Below we give the minimum optical phonon frequency and formation energy for 11 crystals of space group P6_3mc, as calculated with SevenNet-l3i5 in SevenNet 0.13.0. Unlike the other columns, the mean atomic mass is not a calculated result. It follows from the formula alone.

```
crystal  min. optical phonon at Γ (cm⁻¹)  mean atomic mass (u)  formation energy (eV/atom)
SnSiO4                              −118                  35.1                     −1.9796
VGaC2                                 62                  36.2                      0.3660
MoSiC2                                53                  37.0                      0.1976
SiGe6O8                             −148                  39.5                     −1.4697
NbGaC2                                96                  46.7                      0.2900
ZnS                                   55                  48.7                     −0.8142
MgCd4O5                               20                  55.4                     −1.3014
TaGaC2                                70                  68.7                      0.2101
ZnSe                                  38                  72.2                     −0.7130
SiPb6O8                              −27                  93.3                     −1.4650
ZnTe                                  32                  96.5                     −0.4815
```

A higher minimum optical phonon frequency mostly goes with a higher formation energy in this set. Compared with ZnTe, ZnS has a higher minimum optical phonon frequency (55 cm⁻¹ against 32 cm⁻¹), yet a lower formation energy (−0.8142 eV/atom against −0.4815 eV/atom), contrary to the trend. The 4 crystals that contain oxygen have a mean minimum optical phonon frequency of −68 cm⁻¹, and the remaining ones a mean minimum optical phonon frequency of 58 cm⁻¹. Negative values in the table stand for imaginary frequencies. Where one appears, the structure does not remain stable in this form.